Computed change in volume per atom and distance to the site's neighbours, point defects in crystals that contain germanium

Below are the change in volume per atom and distance to the site's neighbours for 12 point defects in crystals that contain germanium. All values are my own calculations, done with MACE-MPA-0 in MACE.

```
crystal     crystal structure                                                                defect  change in volume (%)  mean distance to neighbours (Å)
Pd2SiGe                Pmc2_1                                                              12.5% Bi                   2.8                             2.79
Ge                    diamond                                            Mg-doped, cell of 54 atoms                   0.7                             2.58
Si8Ge3C5                  P-4                                             B-doped, cell of 32 atoms                   0.7                             2.03
Ti2Pt2SiGe                R3m  Sc-doped, −0.8% biaxial strain in the (0001) plane, cell of 24 atoms                   0.6                             2.85
ZnCu2GeTe4              I-42m                                            Ga-doped, cell of 32 atoms                   0.5                             2.72
Si4Ge7Sn3                  Cm                                                              7.14% As                   0.3                             2.58
ZrHfGe2O8                 I-4                                            Al-doped, cell of 24 atoms                   0.2                             1.82
Y2MgGe2                P4/mbm                                                              12.5% Si                  −0.4                             2.48
SiGe3                     R3m                                             P-doped, cell of 28 atoms                  −0.7                             2.42
GeTe                      R3m                                             V-doped, cell of 32 atoms                  −1.4                             2.94
CaBe2Ge2               P4/nmm                                            Zr-doped, cell of 40 atoms                  −1.5                             3.06
Mn3Ge              Cu3Au type                                                                25% Si                  −2.1                             2.54
```

Pd2SiGe with 12.5% Bi has the largest change in volume per atom in the table, 2.8 %, and Mn3Ge with 25% Si has the smallest change in volume per atom, −2.1 %. I see no clear relation between distance to the site's neighbours and change in volume per atom in this table. For Si4Ge7Sn3 with 7.14% As I get a distance to the site's neighbours of 2.58 Å and for Mn3Ge with 25% Si one of 2.54 Å, so nearly the same. Their changes in volume per atom, 0.3 % and −2.1 %, are clearly apart. Taking only the 5 crystals that contain silicon, I get a mean change in volume per atom of 0.7 %, against −0.6 % for all other entries.